### Calculated outward shift of the neighbours and maximum shift of a host atom of sulfur vacancies

For 18 sulfur vacancies, outward shift of the neighbours and maximum shift of a host atom were computed. The method was PBE+D3(BJ), and the program was VASP 6.6.1. The table shows the results.

| crystal | crystal structure | defect | mean outward shift of neighbours (Å) | max. shift of a host atom (Å) |
|---|---|---|---|---|
| NbVW2S8 | P3m1 | S vacancy (site 1 of 8), cell of 35 atoms | 0.0 | 0.03 |
| NbWTe2S2 | P-6m2 | S vacancy, cell of 23 atoms | 0.2 | 0.43 |
| GaInS2 | P-6m2 | S vacancy (next to 3 In), cell of 31 atoms | −0.2 | 0.23 |
| Hf3TiS8 | P2/m | S vacancy (site 1 of 4), cell of 23 atoms | 0.1 | 0.13 |
| NbMoS4 | P-6m2 | S vacancy (next to 3 Nb), cell of 23 atoms | 0.1 | 0.27 |
| WMo3Se5S3 | P3m1 | S vacancy (site 3 of 3), cell of 35 atoms | 0.0 | 0.09 |
| Ta2PdS6 | C2/m | S vacancy (site 1 of 3), cell of 26 atoms | 0.1 | 0.26 |
| Hf3SeS5 | P31m | S vacancy (site 1 of 2), cell of 26 atoms | 0.3 | 0.31 |
| TiSnS4 | P-3m1 | S vacancy (next to 3 Ti), cell of 23 atoms | 0.3 | 0.28 |
| Hf3Se2S4 | P-3m1 | S vacancy (site 2 of 2), cell of 35 atoms | 0.1 | 0.06 |
| W2TeS3 | P3m1 | S vacancy (site 3 of 3), cell of 23 atoms | 0.0 | 0.04 |
| ZrHf3Se3S5 | Pm | S vacancy (site 4 of 5), cell of 35 atoms | 0.3 | 0.37 |
| NbMo3S8 | P-6m2 | S vacancy (site 3 of 4), cell of 35 atoms | 0.0 | 0.07 |
| WMoSe2S2 | P3m1 | S vacancy (next to 3 Mo), cell of 23 atoms | 0.0 | 0.04 |
| Pt2Se3S | Pm | S vacancy, cell of 23 atoms | 0.0 | 0.09 |
| NbS2 | CdI2 type | S vacancy, +1% biaxial strain in the (0001) plane, cell of 26 atoms | 0.4 | 0.39 |
| PtSeS | P3m1 | S vacancy, cell of 26 atoms | 0.0 | 0.14 |
| TaS2 | P6_3/mmc | S vacancy, cell of 23 atoms | 0.2 | 0.41 |

The maximum shift of a host atom is largest for the S vacancy in NbWTe2S2 (0.43 Å) and smallest for the S vacancy in NbVW2S8 (0.03 Å). Crystals with a larger maximum shift of a host atom mostly have a larger outward shift of the neighbours as well. The S vacancy in GaInS2 and the S vacancy in Hf3Se2S4 break the trend. The maximum shift of a host atom is larger for the S vacancy in GaInS2 (0.23 Å) than for the S vacancy in Hf3Se2S4 (0.06 Å). The outward shift of the neighbours is smaller for the S vacancy in GaInS2 (−0.2 Å) than for the S vacancy in Hf3Se2S4 (0.1 Å).